## Calculated volume per atom, formation energy and minimum optical phonon frequency of crystals of space group Cm that contain nitrogen

The table that follows gathers 17 crystals of space group Cm that contain nitrogen together with their volume per atom, formation energy and minimum optical phonon frequency. The values are not measured but calculated, with PET-MAD-S 1.6 as implemented in UPET 0.3.1. The column of mean atomic masses stands apart from the others: its values follow from the composition alone.

<table>
<tr><th>crystal</th><th>volume per atom (Å³)</th><th>mean atomic mass (u)</th><th>formation energy (eV/atom)</th><th>min. optical phonon at Γ (cm⁻¹)</th></tr>
<tr><td>HfWN</td><td>13.42</td><td>125.4</td><td>-0.8620</td><td>87</td></tr>
<tr><td>W4MoN5</td><td>10.11</td><td>90.1</td><td>-0.2429</td><td>105</td></tr>
<tr><td>VWN</td><td>11.22</td><td>82.9</td><td>-0.6335</td><td>98</td></tr>
<tr><td>In4SbP2N</td><td>24.55</td><td>82.1</td><td>-0.1496</td><td>48</td></tr>
<tr><td>HfMo2N3</td><td>10.72</td><td>68.7</td><td>-0.8992</td><td>94</td></tr>
<tr><td>In6PN5</td><td>16.99</td><td>65.8</td><td>-0.0778</td><td>62</td></tr>
<tr><td>TiWCN</td><td>10.13</td><td>64.4</td><td>-0.7680</td><td>83</td></tr>
<tr><td>GaIn2Sb3N6</td><td>17.97</td><td>62.4</td><td>0.2218</td><td>52</td></tr>
<tr><td>Zr3HfTiN5</td><td>11.58</td><td>57.0</td><td>-1.9461</td><td>119</td></tr>
<tr><td>AlGa2SbN2</td><td>15.29</td><td>52.7</td><td>-0.4198</td><td>88</td></tr>
<tr><td>YAl3In4N8</td><td>13.69</td><td>46.3</td><td>-0.8052</td><td>80</td></tr>
<tr><td>ScAlIn2N4</td><td>13.89</td><td>44.7</td><td>-0.8760</td><td>106</td></tr>
<tr><td>YAl2InAs4N8</td><td>13.56</td><td>41.8</td><td>-0.2254</td><td>-505</td></tr>
<tr><td>AlB3Sb2N2</td><td>13.17</td><td>41.4</td><td>0.1833</td><td>-48</td></tr>
<tr><td>In2B2PN3</td><td>12.20</td><td>40.5</td><td>-0.0635</td><td>-386</td></tr>
<tr><td>Al3B5As4N4</td><td>13.51</td><td>30.7</td><td>-0.2883</td><td>37</td></tr>
<tr><td>Ga2B2PN3</td><td>10.18</td><td>29.3</td><td>-0.4675</td><td>-81</td></tr>
</table>

Of the crystals in the table, Zr3HfTiN5 has the highest minimum optical phonon frequency, 119 cm⁻¹, and YAl2InAs4N8 the lowest, -505 cm⁻¹. I find that minimum optical phonon frequency and formation energy tend to move in opposite directions: where the minimum optical phonon frequency is higher, the formation energy is usually lower. A counterexample: W4MoN5 (minimum optical phonon frequency 105 cm⁻¹, formation energy -0.2429 eV/atom) and YAl3In4N8 (minimum optical phonon frequency 80 cm⁻¹, formation energy -0.8052 eV/atom). The minimum optical phonon frequency of W4MoN5 is higher, yet its formation energy is higher. Likewise, In6PN5 has a higher minimum optical phonon frequency than Ga2B2PN3, at 62 cm⁻¹ against -81 cm⁻¹, while its formation energy of -0.0778 eV/atom is nonetheless higher than the value of -0.4675 eV/atom for Ga2B2PN3. Among the crystals that contain boron, of which there are 4, the minimum optical phonon frequency averages -120 cm⁻¹, while among the rest it averages 40 cm⁻¹. The phonon frequencies in the table include negative values where the computed frequency is imaginary. I read each of these as a sign that the structure is not stable in this form.